Elastic constant C12, mean nearest-neighbour distance and density of crystals of space group I-42m

Calculations with MACE-MPA-0, performed in MACE 0.3.16, provide the elastic constant C12, mean nearest-neighbour distance and density of the 15 crystals of space group I-42m gathered in the following table.

| crystal | C12 (GPa) | mean nearest-neighbour distance (Å) | density (g/cm³) |
|---|---|---|---|
| Hf3NbO8 | 155.37 | 2.02 | 9.34 |
| ScGaAg2S4 | 56.80 | 2.40 | 4.07 |
| GaCu2BS4 | 76.38 | 2.09 | 4.20 |
| Cu2HgSiSe4 | 52.41 | 2.41 | 5.96 |
| Zn3CdO4 | 106.28 | 2.03 | 5.76 |
| AlCu2AgTe4 | 41.25 | 2.62 | 5.61 |
| ZrNb2GeO8 | 175.98 | 1.95 | 6.04 |
| V2CrO6 | 146.19 | 1.84 | 4.30 |
| Zr2HfTaO8 | 126.10 | 2.04 | 8.10 |
| ZnBeSn2As4 | 52.46 | 2.40 | 5.20 |
| GaCd2AgSe4 | 37.53 | 2.55 | 5.32 |
| Al4As3P | 71.68 | 2.42 | 3.33 |
| AlGaAg2S4 | 51.25 | 2.37 | 4.18 |
| ZrTiNb2O8 | 157.34 | 1.97 | 5.63 |
| KLi2PS4 | 23.87 | 2.32 | 2.01 |

The elastic constant C12 ranges from 23.87 GPa for KLi2PS4 to 175.98 GPa for ZrNb2GeO8. Crystals with a larger mean nearest-neighbour distance tend to have a lower elastic constant C12. An example of an exception is provided by Al4As3P and KLi2PS4. The mean nearest-neighbour distance is larger for Al4As3P (2.42 Å) than for KLi2PS4 (2.32 Å), but the elastic constant C12 is higher for Al4As3P, at 71.68 GPa against 23.87 GPa. Averaged over the 6 crystals that contain oxygen, the elastic constant C12 is 144.54 GPa, while the remaining crystals average 51.51 GPa.